Calculated effective hole mass, effective electron mass and mean nearest-neighbour distance are given for 8 crystals that contain antimony. The calculations used PBE and were run in VASP 6.6.1.

| crystal | structure | hole mass (mₑ) | electron mass (mₑ) | mean nearest-neighbour distance (Å) |
|---|---|---|---|---|
| Ta3SbO10 | Pmm2 | 1.843 | 0.600 | 1.942 |
| Li3SbO4 | Pmn2_1 | 1.216 | 0.542 | 1.938 |
| BiSb3PClO4 | Cm | 0.788 | 0.316 | 2.318 |
| TaSi2SbO8 | I-4m2 | 0.540 | 1.098 | 1.739 |
| Al12SbAsP10 | Amm2 | 0.396 | 0.306 | 2.397 |
| Al4SbAs2P | Pmm2 | 0.354 | 0.251 | 2.464 |
| B8BiSb3As4 | I-4m2 | 0.212 | 0.313 | 2.165 |
| Na3Sb | Fm-3m | 0.130 | 0.045 | 3.260 |

Na3Sb has the largest mean nearest-neighbour distance in this set (3.260 Å). The smallest value is that of TaSi2SbO8 (1.739 Å). In general, the mean nearest-neighbour distance is smaller where the effective electron mass is larger. The relation is a tendency, not a rule. A counterexample is Ta3SbO10 against Li3SbO4: its effective electron mass is larger (0.600 mₑ against 0.542 mₑ), but its mean nearest-neighbour distance of 1.942 Å is larger than the 1.938 Å of Li3SbO4.